Crystals of space group P4/mmm that contain oxygen: density and volume per atom

The table below lists the density and volume per atom of 17 crystals of space group P4/mmm that contain oxygen, calculated with PBEsol in VASP. The mean atomic mass follows from the formula alone and is not computed.

| crystal | mean atomic mass (u) | density (g/cm³) | volume per atom (Å³) |
|---|---|---|---|
| Ba4HfSnPb2O12 | 72.65 | 8.063 | 14.961 |
| BaSn3Pb2O9 | 70.12 | 8.498 | 13.703 |
| Ba2SrSn3O9 | 57.49 | 6.904 | 13.828 |
| La2CdGeO6 | 55.89 | 7.112 | 13.048 |
| La2NiGeO6 | 50.51 | 7.418 | 11.308 |
| La2ScFeO6 | 47.46 | 6.568 | 11.998 |
| NbSbO4 | 46.44 | 7.004 | 11.012 |
| Y3ClO4 | 45.77 | 4.652 | 16.337 |
| WSeO6 | 44.85 | 5.689 | 13.091 |
| BaZrCo2O6 | 44.24 | 7.088 | 10.364 |
| LiAgO | 43.60 | 6.196 | 11.685 |
| CrWO6 | 41.48 | 5.383 | 12.795 |
| BaCaTi2O6 | 36.91 | 5.109 | 11.998 |
| LaSc2AlO6 | 35.18 | 4.539 | 12.871 |
| SrCaMn2O6 | 33.36 | 5.225 | 10.601 |
| ZrSiO4 | 30.55 | 5.350 | 9.482 |
| MgSc2ZrO6 | 30.14 | 4.130 | 12.118 |

A higher density mostly goes with a higher mean atomic mass in this table. Compare CrWO6 and Y3ClO4: the density is 5.383 g/cm³ for CrWO6 and 4.652 g/cm³ for Y3ClO4, so CrWO6 has the higher density. Its mean atomic mass, however, is lower: 41.48 u against 45.77 u. Density equals the mean atomic mass divided by the volume per atom. For Y3ClO4 the volume per atom is 16.337 Å³, for CrWO6 it is 12.795 Å³. The larger volume of Y3ClO4 more than offsets its heavier atoms, which makes Y3ClO4 the less dense crystal. Likewise, BaZrCo2O6 has a higher density than La2ScFeO6, 7.088 g/cm³ against 6.568 g/cm³, while the mean atomic mass of BaZrCo2O6 is lower than that of La2ScFeO6, 44.24 u against 47.46 u. Why is La2ScFeO6 less dense than BaZrCo2O6 despite its heavier atoms? Its atoms take up more room (11.998 Å³ against 10.364 Å³), and density is mean atomic mass over volume per atom. The mean density is 7.822 g/cm³ over the 3 crystals that contain tin and 5.819 g/cm³ over the rest. The highest density in the table belongs to BaSn3Pb2O9, with 8.498 g/cm³. The lowest belongs to MgSc2ZrO6, with 4.130 g/cm³.